The table lists the mean nearest-neighbour distance and band gap of 6 crystals of space group P-43m that contain oxygen, calculated with AM05 in VASP. The values of mean atomic mass were taken from the formulas and were not part of the computed results.

\begin{tabular}{lrrr}
\hline
crystal & mean nearest-neighbour distance (Å) & band gap (eV) & mean atomic mass (u) \\
\hline
Be4SO3 & 1.752 & 2.46 & 14.5 \\
Be4Se3O & 1.938 & 1.51 & 36.1 \\
BeCu3O4 & 1.749 & 0.00 & 33.0 \\
Be4Te3O & 2.030 & 0.00 & 54.4 \\
CrReO4 & 1.817 & 0.00 & 50.4 \\
Be4S3O & 1.876 & 2.40 & 18.5 \\
\hline
\end{tabular}

The band gap fell steadily down the group, as shown by the series Be4S3O 2.40 eV, Be4Se3O 1.51 eV, Be4Te3O 0.00 eV. On the whole, the band gap and the mean atomic mass moved in opposite directions: crystals whose band gap was larger mostly had a lower mean atomic mass. For Be4Se3O and BeCu3O4, the relation was reversed: Be4Se3O had the larger band gap (1.51 eV, compared with 0.00 eV), yet its mean atomic mass (36.1 u) was higher than that of BeCu3O4 (33.0 u).

As is usual for AM05, the calculated band gaps were expected to be smaller than measured ones.